## Maximum gap near the Fermi level and maximum atomic spin moment of point defects in crystals that contain silicon

Below are maximum gap near the Fermi level and maximum atomic spin moment for 9 point defects in crystals that contain silicon. All values come from PBE+D3(BJ) calculations run in SIESTA 5.4.2. The crystal structures had been relaxed with PBE before these calculations.

```
crystal     crystal structure                                      defect  max. gap near the Fermi level (eV)  max. spin moment of an atom (μB)
SiO2                   P3_221                  Ga-doped, cell of 27 atoms                                 5.1                               0.2
Ca2SiCO6                  R32                                    12.5% Na                                 3.8                               0.1
Mg2SiGeO6                  R3                  In-doped, cell of 40 atoms                                 3.6                               0.1
Si3N4                  P6_3/m                   C-doped, cell of 28 atoms                                 2.8                               0.7
Si2GeN4                P2_1/m  Si vacancy (site 2 of 2), cell of 27 atoms                                 2.6                               0.8
Si5GeN8                    Pm                   C-doped, cell of 28 atoms                                 2.1                               0.5
SnSiO4                P-42_1m                Sn vacancy, cell of 23 atoms                                 1.5                               0.5
Si4GeSnN8                  Pm  Si vacancy (site 1 of 4), cell of 27 atoms                                 1.4                               0.9
Si2Ge3SnN8                 Pm  Ge vacancy (site 3 of 3), cell of 27 atoms                                 1.1                               0.8
```

A larger maximum gap near the Fermi level tends to come with a smaller maximum atomic spin moment. The Si vacancy in Si2GeN4 and the Sn vacancy in SnSiO4 go against this. The Si vacancy in Si2GeN4 has the larger maximum gap near the Fermi level (2.6 eV against 1.5 eV), yet its maximum atomic spin moment, 0.8 μB, is larger than that of the Sn vacancy in SnSiO4, 0.5 μB.